The table covers 10 crystals of space group I4mm that contain nickel. Their mean nearest-neighbour distance and lattice parameter c were not measured but calculated, using r2SCAN as implemented in the unnamed code.

```
crystal      mean nearest-neighbour distance (Å)  c (Å)
Ni3IrSi2Ge2                               2.3955   9.68
Fe2CoNi2                                  2.4173  13.63
LaZnNi2Si                                 2.4735   9.72
LaGaNi2Si                                 2.4916   9.95
Al3NiRu                                   2.5102  13.98
LaNi2SiPb                                 2.5195  10.55
LaNi2SiSn                                 2.5219  10.22
LaNi2SiBi                                 2.5254  10.57
SrNiGe3                                   2.5465   9.97
InNiAg                                    2.6626   9.66
```

- The lattice parameter c was largest for Al3NiRu and smallest for InNiAg, with values of 13.98 Å and 9.66 Å.
- The lattice parameter c and the mean nearest-neighbour distance showed no clear relation in this table.
- The 6 crystals that contain silicon averaged 10.12 Å in lattice parameter c, while all other crystals averaged 11.81 Å.